### Table of distance to the site's neighbours, maximum gap near the Fermi level and change in volume per atom: tin-doped crystals

The distance to the site's neighbours, maximum gap near the Fermi level and change in volume per atom below were calculated for 9 tin-doped crystals with r2SCAN+D3(BJ), using VASP 6.6.1.

| crystal | crystal structure | defect | mean distance to neighbours (Å) | max. gap near the Fermi level (eV) | change in volume (%) |
|---|---|---|---|---|---|
| Bi2Sb2Te5Se | Cm | Sn-doped, cell of 30 atoms | 3.101 | 0.411 | −1.19 |
| AgBiSCl2 | Cmcm | Sn-doped, cell of 30 atoms | 3.002 | 1.361 | −0.86 |
| BiI | C2/m | Sn-doped, cell of 24 atoms | 2.971 | 0.362 | −0.59 |
| Bi4Se3 | R-3m | Sn-doped, cell of 28 atoms | 2.994 | 0.210 | −0.54 |
| Sb2Te2Se | R3m | Sn-doped, cell of 35 atoms | 3.012 | 0.430 | −0.50 |
| Bi4As2Se3 | P-3m1 | Sn-doped, cell of 36 atoms | 3.035 | 0.485 | −0.05 |
| GaBP2 | R3m | Sn-doped, cell of 28 atoms | 2.416 | 0.535 | 1.52 |
| SiS2 | P2_1/c | Sn-doped, cell of 36 atoms | 2.396 | 3.097 | 2.28 |
| WMoTe2SeS | Cm | Sn-doped, cell of 24 atoms | 2.789 | 0.326 | 2.53 |

Sorting by maximum gap near the Fermi level leaves the distance to the site's neighbours without a clear pattern. The largest maximum gap near the Fermi level belongs to Sn-doped SiS2 (3.097 eV), the smallest to Sn-doped Bi4Se3 (0.210 eV).